**Films that contain chromium compared by work function, surface energy and maximum atomic spin moment**

Each row is one of 10 films that contain chromium. The columns give work function, surface energy and maximum atomic spin moment. Every value was calculated with PBE, using CP2K 2026.2.

```json
[
  {"crystal": "CrTe(10-10)", "crystal structure": "NiAs type", "film": "10.7 Å", "work function (eV)": 4.49, "surface energy (J/m²)": 0.4, "max. spin moment of an atom (μB)": 4.409},
  {"crystal": "CrGeTe2(001)", "crystal structure": "Pnnm", "film": "8.2 Å", "work function (eV)": 4.45, "surface energy (J/m²)": 0.4, "max. spin moment of an atom (μB)": 4.367},
  {"crystal": "Zn2CrTe3(010)", "crystal structure": "Imm2", "film": "19.8 Å", "work function (eV)": 4.86, "surface energy (J/m²)": 0.2, "max. spin moment of an atom (μB)": 4.271},
  {"crystal": "BaCr2As2(101)", "crystal structure": "I4/mmm", "film": "3.9 Å", "work function (eV)": 3.74, "surface energy (J/m²)": 0.7, "max. spin moment of an atom (μB)": 4.240},
  {"crystal": "CrSb(11-20)", "crystal structure": "NiAs type", "film": "8.0 Å", "work function (eV)": 4.68, "surface energy (J/m²)": 1.0, "max. spin moment of an atom (μB)": 3.972},
  {"crystal": "CrSb2(101)", "crystal structure": "I4/mcm", "film": "6.5 Å", "work function (eV)": 4.55, "surface energy (J/m²)": 0.5, "max. spin moment of an atom (μB)": 3.674},
  {"crystal": "CrAuS2(11-20)", "crystal structure": "R-3m", "film": "5.3 Å", "work function (eV)": 5.14, "surface energy (J/m²)": 0.7, "max. spin moment of an atom (μB)": 3.478},
  {"crystal": "CrCuS2(11-20)", "crystal structure": "R3m", "film": "3.5 Å", "work function (eV)": 4.92, "surface energy (J/m²)": 0.4, "max. spin moment of an atom (μB)": 3.354},
  {"crystal": "NbCr3C4(100)", "crystal structure": "C2/m", "film": "9.6 Å", "work function (eV)": 3.34, "surface energy (J/m²)": 2.5, "max. spin moment of an atom (μB)": 1.981},
  {"crystal": "NbCrP(001)", "crystal structure": "Pnma", "film": "3.7 Å", "work function (eV)": 4.14, "surface energy (J/m²)": 2.4, "max. spin moment of an atom (μB)": 0.586}
]
```

The maximum atomic spin moment spans from 0.586 μB for NbCrP(001) to 4.409 μB for CrTe(10-10). Sorting by surface energy roughly reverses the order by maximum atomic spin moment. The crystals with a higher surface energy mostly show a smaller maximum atomic spin moment. BaCr2As2(101) and CrCuS2(11-20) form an exception. BaCr2As2(101) has a higher surface energy (0.7 J/m² against 0.4 J/m²). Its maximum atomic spin moment is larger all the same (4.240 μB against 3.354 μB).